**Crystals that contain lithium compared by band gaps**

For 10 crystals that contain lithium, the band gaps were calculated with LDA in GPAW. The results are listed in the table below. The crystal structures were relaxed beforehand with r2SCAN. The mean atomic mass is not a calculated result. It follows directly from the chemical formula. Calculations of this kind do not show whether all of these crystals can be made. Some of them exist only on paper.

| crystal | band gap (eV) | mean atomic mass (u) |
|---|---|---|
| Li2TiWO6 (P4/mmm) | 0.225 | 34.16 |
| LiInSe2 (I4_1/amd) | 0.296 | 69.93 |
| Li7NbAs4 (C2/c) | 1.351 | 36.76 |
| Li4PbP2 (R-3m) | 0.000 | 42.42 |
| Li2GeO3 (Cmc2_1) | 3.715 | 22.42 |
| Li7VAs4 (C2/c) | 0.903 | 33.27 |
| Li2MoGeS6 (R-3) | 0.000 | 37.48 |
| LiCoAs (P4/nmm) | 0.000 | 46.93 |
| LiV4BiO12 (P-1) | 1.529 | 33.98 |
| Li3Ag3Sn2 (R3m) | 0.000 | 72.73 |

With some exceptions, the crystals with higher mean atomic masses are those with smaller band gaps. The tendency does not hold for LiInSe2 and Li2MoGeS6. The mean atomic mass of LiInSe2, 69.93 u, is higher than that of Li2MoGeS6, 37.48 u, but its band gap, 0.296 eV, is larger than the 0.000 eV of Li2MoGeS6. Averaged over the 3 crystals that contain oxygen, the band gap is 1.823 eV, compared with 0.364 eV for the rest.